The volume per atom, density and formation energy of 8 crystals that contain sulfur were obtained from PBEsol calculations performed with Quantum ESPRESSO 7.5 and are collected in the table. The column for the mean atomic mass is given by the formula and does not depend on the calculations.

| crystal | structure | volume per atom (Å³) | density (g/cm³) | formation energy (eV/atom) | mean atomic mass (u) |
|---|---|---|---|---|---|
| HfSnS4 | P-4m2 | 20.87 | 5.64 | -0.8195 | 70.9 |
| K6InAuS4 | R-3 | 32.97 | 2.83 | -0.8165 | 56.2 |
| CdPb3Te2S2 | Cmm2 | 28.29 | 7.73 | -0.3795 | 131.7 |
| TaNbV2S8 | Immm | 18.28 | 4.79 | -0.9030 | 52.7 |
| MgS | P6_3mc | 22.52 | 2.08 | -1.4235 | 28.2 |
| LiTaS3 | R3c | 18.46 | 5.11 | -1.0130 | 56.8 |
| GeSnS4 | P-42_1m | 21.37 | 4.14 | -0.1524 | 53.3 |
| Fe2PbS2O | Pmmn | 17.40 | 6.35 | -0.5848 | 66.5 |

The extremes of the density are given by CdPb3Te2S2 with 7.73 g/cm³ at the upper end and by MgS with 2.08 g/cm³ at the lower end. Crystals with a higher mean atomic mass tend to have a higher density as well. K6InAuS4 goes against this: its mean atomic mass is higher than that of TaNbV2S8 (56.2 u against 52.7 u), yet its density is lower (2.83 g/cm³ against 4.79 g/cm³). The lower density of K6InAuS4 compared with TaNbV2S8 is obtained despite its heavier atoms. The reason is the volume per atom, which is 32.97 Å³ for K6InAuS4 and 18.28 Å³ for TaNbV2S8. Density being mean atomic mass over volume per atom, the difference in volume decides the result.